Calculations with SCAN in GPAW 26.7.0 gave the minimum direct gaps of the 6 crystals of space group Pm listed here. Before these calculations, the structures had been relaxed with r2SCAN+D3(BJ). The mean atomic mass was not a result of the calculations. It followed directly from the formula.

| crystal | minimum direct gap (eV) | mean atomic mass (u) |
|---|---|---|
| GaIn3Te4 | 0.44 | 115.6 |
| Ga2In6Te3Se5 | 0.46 | 100.4 |
| W4Se3S5 | 1.46 | 94.4 |
| GaIn3Se4 | 0.71 | 91.3 |
| GeSnSe2S2 | 0.66 | 68.9 |
| Mo2SeS3 | 1.68 | 61.2 |

As a tendency, the mean atomic mass was lower for crystals with a larger minimum direct gap. One exception was W4Se3S5: its minimum direct gap was larger than that of GeSnSe2S2 (1.46 eV against 0.66 eV), yet its mean atomic mass was higher (94.4 u against 68.9 u). The 3 crystals that contain indium had a mean minimum direct gap of 0.54 eV, the others one of 1.27 eV. Of all entries, the minimum direct gap of Mo2SeS3 was largest (1.68 eV), and that of GaIn3Te4 was smallest (0.44 eV).